## Results for crystals of space group C2/m: mean nearest-neighbour distance, maximum zone-centre phonon frequency without LO shift, band gap and density

This table gives the mean nearest-neighbour distance, maximum zone-centre phonon frequency without LO shift, band gap and density of 10 crystals of space group C2/m. All values were calculated with r2SCAN using the unnamed plane-wave code.

```
crystal,mean nearest-neighbour distance (Å),"max. phonon at Γ, no LO shift (cm⁻¹)",band gap (eV),density (g/cm³)
IrGe,2.4979,294,0.00,13.721
Pb5SeS4,2.9862,217,0.69,7.589
GaBSb2,2.6141,227,0.00,6.843
Sn5PbTe6,3.1761,118,0.25,6.612
MgZn3O4,2.1142,542,2.23,6.141
SnO2,1.9875,893,1.83,5.950
Ge3Sn,2.5062,274,0.00,5.436
In2Si2O7,1.7152,1154,3.63,5.010
ZnSiO3,1.7576,927,3.55,4.978
CdSbS2Br,2.6015,325,1.86,4.973
```

The band gap and the maximum zone-centre phonon frequency without LO shift mostly rise together in this table: a larger band gap usually goes with a higher maximum zone-centre phonon frequency without LO shift. The tendency does not hold for Pb5SeS4 and IrGe. The band gap of Pb5SeS4 is larger (0.69 eV, against 0.00 eV for IrGe). Its maximum zone-centre phonon frequency without LO shift is lower (217 cm⁻¹, against 294 cm⁻¹).